## Crystals of space group P6_3/mmc: elastic constant C33 and elastic constant C12

For 9 crystals of space group P6_3/mmc, the table gives the elastic constant C33 and elastic constant C12. These are calculated values, obtained with PBEsol in the unnamed code.

```
crystal   C33 (GPa)  C12 (GPa)
Mg3ZnAg2      109.2      29.55
Zr2SnC        250.3      66.66
GaInSe3       112.6      68.90
Al3SiC2       228.6      69.93
ScTi2N        229.0      75.28
Ti3SiC2       370.1      94.58
Hf2AsP        253.1      99.83
C            1334.2     106.83
TiC           558.0     218.17
```

The elastic constant C12 is highest for TiC, at 218.17 GPa, and lowest for Mg3ZnAg2, at 29.55 GPa. On the whole, the elastic constant C12 is higher where the elastic constant C33 is higher, although this is a tendency and not a strict rule.

One exception: Zr2SnC has a higher elastic constant C33 than Al3SiC2 (250.3 GPa against 228.6 GPa), while its elastic constant C12 is lower (66.66 GPa against 69.93 GPa). Splitting the table in two, we find a mean elastic constant C12 of 129.34 GPa for the 3 crystals that contain titanium and of 73.62 GPa for the rest.